For 8 point defects in crystals that contain hafnium we calculated the distance to the site's neighbours and density of states near the Fermi level with PBEsol in the unnamed plane-wave code, and the results are gathered in the table below.

```
crystal	crystal structure	defect	mean distance to neighbours (Å)	DOS within 0.4 eV of the Fermi level (states/eV per atom)
YZrHf2	Pmm2	6.25% W	3.163	0.99
HfNb2	P-3m1	16.7% Mn	2.981	1.29
ZrHf2Nb2S10	–	5% Sb, sheet	2.946	0.30
HfNi2	cubic Laves	Ti-doped, cell of 24 atoms	2.828	0.83
ZrHfMo4	F-43m	25% W	2.668	0.56
Hf4BiAsP2	P-6m2	Y-doped, cell of 32 atoms	2.645	0.36
HfTi2CN2	Imm2	Nb-doped, cell of 30 atoms	2.202	0.34
HfTi2WO8	Pm	Ta-doped, cell of 48 atoms	1.939	0.15
```

The density of states near the Fermi level and the distance to the site's neighbours broadly move together here, with a higher density of states near the Fermi level typically paired with a larger distance to the site's neighbours. The tendency does not hold for ZrHfMo4 with 25% W and ZrHf2Nb2S10 with 5% Sb. Although the density of states near the Fermi level of ZrHfMo4 with 25% W is higher (0.56 states/eV per atom against 0.30 states/eV per atom), its distance to the site's neighbours is smaller than that of ZrHf2Nb2S10 with 5% Sb (2.668 Å against 2.946 Å). The largest distance to the site's neighbours in the table belongs to YZrHf2 with 6.25% W (3.163 Å), and the smallest to Ta-doped HfTi2WO8 (1.939 Å).